Data on crystals of four elements: net spin moments per atom

Calculations with LDA in GPAW gave the net spin moments per atom listed here for 8 crystals of four elements. All calculations use crystal structures relaxed previously with r2SCAN. The column of mean atomic mass is derived from the formula alone and involves no calculation.

| crystal | structure | mean atomic mass (u) | net moment per atom (μB) |
|---|---|---|---|
| MnFeNi9Pt | Amm2 | 69.51 | 0.93 |
| Al8FeRuOs2 | Pm | 62.77 | 0.03 |
| Zr3V2MoSi3 | Amm2 | 61.75 | 0.20 |
| ZrHfCrN3 | P3m1 | 60.62 | 0.00 |
| Ba2NbFeO6 | Fm-3m | 51.94 | 0.47 |
| Rb2ZnNiCl6 | P-3m1 | 50.77 | 0.20 |
| ZnCr4CoO8 | F-43m | 32.88 | 1.05 |
| LiVPO5 | Pnma | 21.11 | 0.12 |

Within this table, the mean atomic mass does not follow the net spin moment per atom in any clear way. At 1.05 μB, the net spin moment per atom of ZnCr4CoO8 is the largest in the table. The smallest is that of ZrHfCrN3, at 0.00 μB.